### Overview of formation energy, mean nearest-neighbour distance and density of states near the Fermi level for crystals of three elements

Below are 8 crystals of three elements with their formation energy, mean nearest-neighbour distance and density of states near the Fermi level. All values were calculated with vdW-DF3-opt2 in Quantum ESPRESSO 7.5.

```
crystal   structure  formation energy (eV/atom)  mean nearest-neighbour distance (Å)  DOS within 0.2 eV of the Fermi level (states/eV per atom)
WSiC2        Pmc2_1                      0.3043                                1.917                                                       0.31
Zn2AlCu5     I4/mmm                     −0.1356                                2.559                                                       0.27
Ti3TaGe2       I4mm                     −0.5446                                2.621                                                       0.75
Ti3NbGe2       I4mm                     −0.5871                                2.627                                                       0.77
Ti3Ru2W      P4/mmm                     −0.5084                                2.668                                                       0.60
HfTi3Ge2       I4mm                     −0.6498                                2.672                                                       0.94
Ti3Al2W      P4/mmm                     −0.3118                                2.734                                                       0.67
Cd3Te2Se      P-3m1                     −0.3283                                2.938                                                       0.42
```

Of all the crystals here, WSiC2 has the highest formation energy (0.3043 eV/atom) and HfTi3Ge2 the lowest (−0.6498 eV/atom). Broadly, the higher the density of states near the Fermi level, the lower the formation energy, though the rule is not strict. WSiC2 goes against this: its density of states near the Fermi level is higher than that of Zn2AlCu5 (0.31 states/eV per atom against 0.27 states/eV per atom), yet its formation energy is higher (0.3043 eV/atom against −0.1356 eV/atom). Averaged over the 5 crystals that contain titanium, the formation energy is −0.5203 eV/atom. For the others it is −0.0532 eV/atom.